Formation energy, density and band gap of crystals of space group Cmcm that contain oxygen

The formation energy, density and band gap of 15 crystals of space group Cmcm that contain oxygen were calculated with PBEsol in VASP 6.6.1, and the results are collected in the following table.

| crystal | formation energy (eV/atom) | density (g/cm³) | band gap (eV) |
|---|---|---|---|
| RbClO4 | −0.758 | 2.61 | 5.61 |
| Li2CrO4 | −2.063 | 2.90 | 2.41 |
| MgVO3 | −2.610 | 2.95 | 0.89 |
| CuH2ClO | −0.741 | 3.38 | 1.20 |
| VCrO4 | −2.243 | 4.06 | 0.38 |
| Ti3O5 | −3.064 | 4.08 | 0.00 |
| CaZrO3 | −3.389 | 4.60 | 3.55 |
| SrCaTi2O6 | −3.271 | 4.63 | 2.08 |
| CaCo2O4 | −1.616 | 5.63 | 0.00 |
| BaCuO2 | −1.753 | 5.91 | 0.00 |
| CaTi2PbO6 | −2.825 | 6.28 | 1.16 |
| SrRuO3 | −1.878 | 6.62 | 0.00 |
| MnAgO2 | −1.132 | 6.63 | 0.00 |
| TlCuO | −0.466 | 8.78 | 0.23 |
| HgPbO3 | −0.641 | 10.67 | 0.00 |

A larger band gap is, for most entries, accompanied by a lower density. Compared with Ti3O5, CaTi2PbO6 combines a larger band gap (1.16 eV versus 0.00 eV) with a higher density (6.28 g/cm³ versus 4.08 g/cm³), contrary to the tendency stated above.